**Minimum direct gap, mean nearest-neighbour distance and density computed for crystals of space group P2_1/c that contain oxygen**

Values of minimum direct gap, mean nearest-neighbour distance and density for 12 crystals of space group P2_1/c that contain oxygen follow. They were calculated with r2SCAN+D3(BJ) in the unnamed plane-wave code. Mean atomic masses follow from the formulas, not from the calculations.

| crystal | minimum direct gap (eV) | mean atomic mass (u) | mean nearest-neighbour distance (Å) | density (g/cm³) |
|---|---|---|---|---|
| AuO | 0.69 | 106.48 | 2.0097 | 12.22 |
| HfO2 | 4.68 | 70.16 | 2.0715 | 10.18 |
| HC5SIO | 1.15 | 26.22 | 1.3940 | 2.69 |
| Na2Be2O3 | 5.28 | 16.00 | 1.7884 | 3.03 |
| Li2SO4 | 7.07 | 15.71 | 1.5984 | 2.29 |
| H3C8NOF2 | 1.11 | 11.14 | 1.2208 | 1.85 |
| H2C4NO | 3.32 | 10.01 | 1.2187 | 1.58 |
| H9C12S2NO | 2.86 | 9.89 | 1.2041 | 1.53 |
| H10C14SNO | 1.45 | 8.90 | 1.1736 | 1.51 |
| H3C4O | 2.93 | 8.38 | 1.1494 | 1.40 |
| H9C14NO | 0.61 | 8.29 | 1.1490 | 1.50 |
| H4CN2O | 5.27 | 7.51 | 1.0922 | 1.44 |

Mean atomic mass and mean nearest-neighbour distance tend to rise together. The trend does not hold for AuO and HfO2. AuO has the higher mean atomic mass, 106.48 u against 70.16 u, but its mean nearest-neighbour distance is smaller, 2.0097 Å against 2.0715 Å. The mean nearest-neighbour distance is largest for HfO2 (2.0715 Å) and smallest for H4CN2O (1.0922 Å).